The table below lists the lattice parameter c, volume per atom and Fermi velocity of 7 crystals with the wurtzite structure, all calculated with rev-vdW-DF2 in VASP 6.6.1.

```
crystal  c (Å)  volume per atom (Å³)  mean Fermi velocity (×10⁵ m/s)
CuO      5.383                11.329                             2.2
CuS      6.253                17.383                             4.3
PaN      6.560                18.245                             1.9
NiSe     6.576                18.558                             3.7
CuSe     6.642                20.358                             4.7
HS       6.810                13.207                             6.1
HgF      8.221                17.725                             6.8
```

- Crystals with a larger lattice parameter c tend to have a higher Fermi velocity as well.
- One pair that goes against it is PaN and CuO. Although PaN has the larger lattice parameter c, 6.560 Å compared with 5.383 Å, its Fermi velocity of 1.9 ×10⁵ m/s is lower than the 2.2 ×10⁵ m/s of CuO.
- Of all the crystals listed, HgF has the highest Fermi velocity (6.8 ×10⁵ m/s) and PaN the lowest Fermi velocity (1.9 ×10⁵ m/s).